Using Quantum ESPRESSO 7.5 with LDA, the work function and density of states near the Fermi level were calculated for 6 sheets that contain tantalum, and the table below gives the values. The crystal structures had been relaxed beforehand with PBE.

```
crystal,work function (eV),DOS within 0.2 eV of the Fermi level (states/eV per atom)
Ta2PdSe2S4,5.80,0.14
TaMoS4,6.21,0.45
TaWSe4,5.57,0.55
TaMoSe4,5.68,0.59
TaWTe4,5.13,0.67
TaMoTe4,5.20,0.74
```

At one end of the range lies TaMoTe4, with a density of states near the Fermi level of 0.74 states/eV per atom. At the other lies Ta2PdSe2S4, with 0.14 states/eV per atom. In most cases, a crystal with a larger work function has a lower density of states near the Fermi level. For TaMoS4 and Ta2PdSe2S4 the tendency does not hold. With 6.21 eV, the work function of TaMoS4 is larger than the 5.80 eV of Ta2PdSe2S4, yet its density of states near the Fermi level, 0.45 states/eV per atom, is higher than 0.14 states/eV per atom. Averaged over the 3 crystals that contain selenium, the density of states near the Fermi level is 0.43 states/eV per atom. For the remaining crystals the mean is 0.62 states/eV per atom.